**Table of maximum gap near the Fermi level and outward shift of the neighbours for point defects in crystals that contain oxygen**

The table lists maximum gap near the Fermi level and outward shift of the neighbours for 11 point defects in crystals that contain oxygen, calculated at the PBEsol level with VASP.

\begin{tabular}{lrrrr}
\hline
crystal & crystal structure & defect & max. gap near the Fermi level (eV) & mean outward shift of neighbours (Å) \\
\hline
Si3SnO8 & C2 & Sn-on-Si antisite (site 1 of 2), cell of 24 atoms & 3.2 & 0.3 \\
Cu7AgO4 & R-3m & Cu vacancy (site 3 of 3), cell of 23 atoms & 0.6 & -0.1 \\
KReO4 & I4\_1/a & O vacancy, cell of 23 atoms & 2.0 & 0.2 \\
La2O3 & P-3m1 & La vacancy, cell of 29 atoms & 3.9 & 0.3 \\
BaSn2PbO6 & Amm2 & O vacancy (2-fold site), cell of 29 atoms & 0.5 & -0.1 \\
MgO & wurtzite & Mg vacancy, cell of 47 atoms & 3.2 & 0.2 \\
MgHfO3 & R3c & O vacancy, cell of 39 atoms & 2.8 & 0.0 \\
Mg2SiO4 & Pbam & O vacancy (3-fold site), cell of 27 atoms & 2.2 & 0.0 \\
Mg3CdO4 & Pm & Cd vacancy, cell of 31 atoms & 1.9 & 0.1 \\
TaV2SbO10 & P4 & V vacancy, cell of 27 atoms & 0.8 & -0.3 \\
Mg3Zn2O5 & R-3m & Zn-on-Mg antisite (site 1 of 2), cell of 40 atoms & 2.4 & 0.0 \\
\hline
\end{tabular}

The maximum gaps near the Fermi level span 0.5 eV (the O vacancy in BaSn2PbO6) to 3.9 eV (the La vacancy in La2O3). As a rule, though not strictly, maximum gaps near the Fermi level and outward shifts of the neighbours rise together in this table. Compare the O vacancy in MgHfO3 with the O vacancy in KReO4: the maximum gap near the Fermi level is 2.8 eV against 2.0 eV, while the outward shift of the neighbours is 0.0 Å against 0.2 Å, so the outward shift of the neighbours of the O vacancy in MgHfO3 is smaller despite its larger maximum gap near the Fermi level.